For 11 crystals of space group Pm I calculated the density, formation energy and mean nearest-neighbour distance with r2SCAN, using the unnamed code. The results are in the table.

```
crystal,density (g/cm³),formation energy (eV/atom),mean nearest-neighbour distance (Å)
SnPb3Te2Se2,7.4,-0.508,2.997
PdPt3TeSe3,9.6,-0.338,2.466
PdPtSiGe,10.7,-0.525,2.459
NiPt7Si7Ge,11.8,-0.631,2.391
Co3Mo3Si2Sn2,8.3,0.016,2.369
Ni2Pt2Si3Ge,9.9,-0.515,2.357
Ni3IrSiGe3,9.4,-0.353,2.348
Sc4AlInN6,5.1,-1.605,2.195
GdY3Ti4O12,5.8,-3.527,2.067
HfTi2TaO8,7.1,-3.318,1.979
Si4GeSnN8,4.2,-0.777,1.755
```

On the whole, the density is higher where the mean nearest-neighbour distance is larger. One pair that does not fit is SnPb3Te2Se2 (mean nearest-neighbour distance 2.997 Å, density 7.4 g/cm³) and Ni2Pt2Si3Ge (mean nearest-neighbour distance 2.357 Å, density 9.9 g/cm³). The mean nearest-neighbour distance of SnPb3Te2Se2 is larger, and still its density is lower.

I see the same break in the pattern for PdPt3TeSe3 compared with NiPt7Si7Ge. PdPt3TeSe3 has a larger mean nearest-neighbour distance, 2.466 Å to 2.391 Å, while its density (9.6 g/cm³) is lower than that of NiPt7Si7Ge (11.8 g/cm³). Similar mean nearest-neighbour distance does not mean similar density here: NiPt7Si7Ge (2.391 Å, 11.8 g/cm³) and Co3Mo3Si2Sn2 (2.369 Å, 8.3 g/cm³).